In this experiment 8 crystals of three elements were calculated with PBE in GPAW 26.7.0, and their net spin moment per atom and volume per atom are set out below. Only the mean atomic mass is not a computed value. It is given by the formula of each crystal.

| crystal | net moment per atom (μB) | mean atomic mass (u) | volume per atom (Å³) |
|---|---|---|---|
| LaMnFe (Imma) | 1.354 | 83.2 | 17.66 |
| MnCdTe2 (Pmn2_1) | 1.250 | 105.6 | 33.76 |
| MnAlAu2 (Heusler) | 0.974 | 119.0 | 16.39 |
| ZnCr2S4 (spinel) | 0.857 | 42.5 | 18.03 |
| Ti3Mn3Sn2 (P-6m2) | 0.452 | 68.2 | 16.03 |
| VAsO4 (Cmcm) | 0.333 | 31.6 | 12.12 |
| AlCoCu (half-Heusler) | 0.219 | 49.8 | 14.28 |
| FeNiO3 (R-3) | 0.000 | 32.5 | 9.20 |

The largest volume per atom belongs to MnCdTe2 (33.76 Å³) and the smallest to FeNiO3 (9.20 Å³). The net spin moment per atom and the volume per atom broadly go together: crystals whose net spin moment per atom is larger mostly have a larger volume per atom. A departure from this is found for LaMnFe and MnCdTe2. Although the net spin moment per atom of LaMnFe is larger (1.354 μB versus 1.250 μB), its volume per atom is smaller (17.66 Å³ versus 33.76 Å³). Averaged over the 4 crystals that contain manganese, the volume per atom is 20.96 Å³, against 13.41 Å³ for the others.